Below are 7 crystals that contain nickel. The density and mean nearest-neighbour distance shown for them are SevenNet-0 results from SevenNet 0.13.0. The mean atomic mass is the exception among the columns. It follows from the formula alone.

| crystal | density (g/cm³) | mean nearest-neighbour distance (Å) | mean atomic mass (u) |
|---|---|---|---|
| CoNiIr2Si4 (Pm) | 9.7 | 2.340 | 76.8 |
| CoNiGe2 (Pmn2_1) | 8.2 | 2.370 | 65.7 |
| CoNi2Ge6 (P-3m1) | 7.2 | 2.451 | 68.0 |
| CoNiCu2 (Imm2) | 9.0 | 2.494 | 61.2 |
| NiRuGe4 (R-3m) | 7.5 | 2.506 | 75.0 |
| AlNi6Ru (P4/mmm) | 8.7 | 2.517 | 60.0 |
| MnNiRhSn (F-43m) | 9.4 | 2.681 | 83.8 |

In the table, MnNiRhSn has the largest mean nearest-neighbour distance. That value is 2.681 Å. At the other end sits CoNiIr2Si4, with 2.340 Å. Put the mean nearest-neighbour distance next to the mean atomic mass. No clear pattern shows up in this set. The mean nearest-neighbour distance of CoNiCu2 is 2.494 Å. That of NiRuGe4 is 2.506 Å, nearly the same. But their mean atomic mass values, 61.2 u and 75.0 u, are clearly apart.